# Formation energy and effective electron mass for a set of crystals that contain potassium

CP2K 2026.2 calculations at the LDA level gave the formation energy and effective electron mass of 11 crystals that contain potassium shown in the table.

```
crystal           formation energy (eV/atom)  electron mass (mₑ)
KNa5Sb2 (P3m1)                       -0.4470                0.07
RbKSn2O3 (R-3m)                      -1.5522                0.22
KYMgN2 (P-4m2)                       -0.8758                0.32
KCdHCO3 (P-6m2)                      -1.3817                0.33
CsKMgSe2 (P-4m2)                     -0.8291                0.40
KCdCO3F (P-6m2)                      -1.9087                0.40
Cs3KAg4O4 (Imm2)                     -0.8765                0.43
CsKAg2O2 (Immm)                      -0.8751                0.49
K2MgZnF6 (Fm-3m)                     -3.1061                0.50
KScTe2 (R-3m)                        -1.3404                0.51
CsK3Ag4O4 (Imm2)                     -0.8838                0.54
```

No clear relation between the formation energy and the effective electron mass can be seen in this table. The formation energy ranges from -3.1061 eV/atom for K2MgZnF6 to -0.4470 eV/atom for KNa5Sb2. The 4 crystals that contain caesium have a mean formation energy of -0.8661 eV/atom. For the others, the mean is -1.5160 eV/atom. Although KYMgN2 and CsK3Ag4O4 are close in formation energy, at -0.8758 eV/atom and -0.8838 eV/atom, their effective electron mass values of 0.32 mₑ and 0.54 mₑ are clearly different.